# Crystals of three elements: Debye temperature, longitudinal speed of sound and Poisson's ratio

The table lists the Debye temperature, longitudinal speed of sound and Poisson's ratio of 11 crystals of three elements. All values were calculated with PBEsol in the unnamed code.

| crystal | structure | elastic Debye temperature (K) | longitudinal speed of sound (km/s) | Poisson's ratio |
|---|---|---|---|---|
| TaNbRu2 | P4/mmm | 353.0 | 5.4 | 0.345 |
| YSc4N5 | C2/m | 814.5 | 9.2 | 0.197 |
| Ti3AlC | Pm-3m | 685.4 | 8.5 | 0.229 |
| MgNi2Te3 | P6_322 | 221.8 | 4.0 | 0.370 |
| ZrTiGe | Cmcm | 404.5 | 5.8 | 0.284 |
| Ta4WMo5 | P4/mmm | 358.4 | 5.3 | 0.320 |
| ScInN2 | P3m1 | 460.8 | 6.5 | 0.325 |
| ZrNiSi4 | R-3m | 534.0 | 7.2 | 0.273 |
| ScIrAs | P-62m | 361.0 | 5.2 | 0.304 |
| In3AsP2 | Cc | 273.4 | 4.5 | 0.292 |
| Zn3Te2Se | Imm2 | 238.5 | 4.0 | 0.297 |

The Poisson's ratio of MgNi2Te3 is the highest in this set, at 0.370. At the other end, YSc4N5 has a Poisson's ratio of 0.197. In this table, the Debye temperature mostly falls as the Poisson's ratio rises. A few crystals may depart from this. ScInN2 and In3AsP2 run against this trend. ScInN2 has the higher Poisson's ratio (0.325 against 0.292). Yet its Debye temperature is higher, at 460.8 K against 273.4 K.